The following 12 films with (110) faces were calculated with r2SCAN in GPAW 26.7.0, and the table gives their surface energy, electron affinity and band gap.

\begin{tabular}{lrrrrr}
\hline
crystal & crystal structure & film & surface energy (J/m²) & electron affinity (eV) & band gap (eV) \\
\hline
CsCl(110) & CsCl type & 8.4 Å & 0.2 & 0.6 & 5.1 \\
KCl(110) & rock salt & 11.0 Å & 0.3 & 0.9 & 5.1 \\
RbBr(110) & rock salt & 14.9 Å & 0.2 & 1.3 & 4.4 \\
Li2S(110) & antifluorite & 10.1 Å & 0.6 & 1.7 & 3.9 \\
AlN(110) & zinc blende & 20.1 Å & 2.5 & 2.5 & 3.4 \\
SiGeO4(110) & C222\_1 & 5.0 Å & 0.7 & 3.7 & 5.1 \\
InSb(110) & zinc blende & 9.4 Å & 0.4 & 3.8 & 1.0 \\
AlSb(110) & zinc blende & 8.7 Å & 0.6 & 4.1 & 1.1 \\
AgGaS2(110) & I-42d & 10.0 Å & 0.5 & 4.1 & 2.1 \\
InAs(110) & zinc blende & 10.8 Å & 0.6 & 4.1 & 1.0 \\
Zn3SO2(110) & Cmc2\_1 & 10.2 Å & 0.7 & 4.4 & 2.2 \\
HgS(110) & zinc blende & 8.3 Å & 0.2 & 4.8 & 1.0 \\
\hline
\end{tabular}

A larger electron affinity mostly goes with a smaller band gap in this set. Zn3SO2(110) and InSb(110) do not follow this tendency. Zn3SO2(110) has the larger electron affinity (4.4 eV against 3.8 eV), but its band gap (2.2 eV) is larger than that of InSb(110) (1.0 eV). A further exception is SiGeO4(110). Its electron affinity is larger than that of RbBr(110) (3.7 eV against 1.3 eV), yet its band gap is larger (5.1 eV against 4.4 eV).